Densities of states near the Fermi level of crystals that contain lead

Calculated quantities: densities of states near the Fermi level. Set: 8 crystals that contain lead. Method: PBEsol. Program: FLEUR MaX-R8.1. The crystal structures were relaxed beforehand with r2SCAN. The mean atomic mass is not a calculated result. It follows directly from the chemical formula.

| crystal | structure | DOS within 0.2 eV of the Fermi level (states/eV per atom) | mean atomic mass (u) |
|---|---|---|---|
| HgPb2 | I4/mcm | 0.48 | 205.00 |
| GeSnPb4 | P3m1 | 0.23 | 170.02 |
| HgPb2Te2Se | I4/mmm | 0.23 | 158.19 |
| Pd3Pb2Se2 | R-3m | 0.40 | 127.37 |
| BaTa2PbO6 | P4/mmm | 0.34 | 80.24 |
| VPb2O4 | I4/mmm | 0.31 | 75.62 |
| NbPbO3 | cubic perovskite | 0.40 | 69.62 |
| Ti2Pb2O5 | P4/mmm | 0.34 | 65.57 |

Mean atomic mass and density of states near the Fermi level do not follow each other in any evident way here.